Calculations with LDA in SIESTA provided the minimum direct gap and effective hole mass of 14 crystals that contain tungsten, which are summarized in the table below. Structural relaxation had been done separately, with rev-vdW-DF2, prior to the calculations reported here. Unlike the other columns, the mean atomic mass is taken from the formula and not from the calculations.

| crystal | structure | minimum direct gap (eV) | mean atomic mass (u) | hole mass (mₑ) |
|---|---|---|---|---|
| WMoTe3Se | P3m1 | 0.7 | 123.59 | 1.4 |
| W2Mo2Te3Se5 | P3m1 | 0.8 | 111.44 | 1.3 |
| WMo3Te8 | Pmm2 | 0.8 | 124.37 | 1.4 |
| W4Te2Se3S3 | P3m1 | 0.9 | 110.30 | 0.8 |
| W3MoTe4Se4 | Pm | 0.9 | 122.81 | 1.2 |
| W3MoTeSe7 | P3m1 | 1.0 | 110.66 | 1.4 |
| WMoTe2Se2 | Cm | 1.0 | 115.49 | 1.3 |
| W2Te3Se | C2/m | 1.0 | 138.24 | 1.5 |
| W2TeSe3 | P3m1 | 1.1 | 122.03 | 1.0 |
| WMo3O8 | P-6m2 | 1.3 | 49.97 | 0.5 |
| CrWO6 | P2_1/m | 1.5 | 41.48 | 1.7 |
| WMoO6 | P2_1/m | 1.8 | 46.97 | 1.7 |
| WMoO6 | Pmn2_1 | 2.1 | 46.97 | 1.7 |
| WMo3O12 | Pm | 2.1 | 41.48 | 1.7 |

Among the entries, 9 contain tellurium. Their mean minimum direct gap is 0.9 eV, compared with 1.8 eV for the rest. The mean atomic mass and the minimum direct gap tend to move in opposite directions: a higher mean atomic mass usually comes with a smaller minimum direct gap. An exception is found in W2Te3Se and W2Mo2Te3Se5. The mean atomic mass is 138.24 u for W2Te3Se and 111.44 u for W2Mo2Te3Se5, so W2Te3Se has the higher mean atomic mass, while its minimum direct gap, 1.0 eV, is larger than that of W2Mo2Te3Se5, 0.8 eV.